Calculated net spin moments per atom for crystals of three elements

In this example, FLEUR MaX-R8.1 and LDA (VWN) were used to calculate the net spin moments per atom for 14 crystals of three elements, and the results are collected in the table below. For the geometry, the structures were taken as relaxed earlier with PBE+D3(BJ). Strictly speaking, the mean atomic mass is not a result of these calculations but a value that follows from the formula.

```
crystal          mean atomic mass (u)  net moment per atom (μB)
VAsCl (P3m1)                     53.8                     0.233
VSnS4 (P3m1)                     49.6                     0.167
ReMo3S8 (P-6m2)                  60.9                     0.000
TaVTe4 (P2/m)                   123.7                     0.159
Re2TeS3 (P3m1)                   99.4                     0.042
ZrReS4 (P-6m2)                   67.6                     0.000
VSeS (P-6m2)                     54.0                     0.052
ZrVS4 (P-3m1)                    45.1                     0.166
MnBi2Te4 (R-3m)                 140.5                     0.714
HfVS4 (P-3m1)                    59.6                     0.163
Fe4Te3Se (P4mm)                  85.6                     0.936
NdIO (P4/nmm)                    95.7                     1.000
ReMoTe4 (P-6m2)                 132.1                     0.000
Zr3VS8 (P2/m)                    48.4                     0.084
```

In this set of crystals, the mean atomic mass does not tell us much about the net spin moment per atom. The two show no clear connection. Of the crystals listed, 8 contain sulfur. Their mean net spin moment per atom is 0.084 μB, while the others have a mean of 0.507 μB.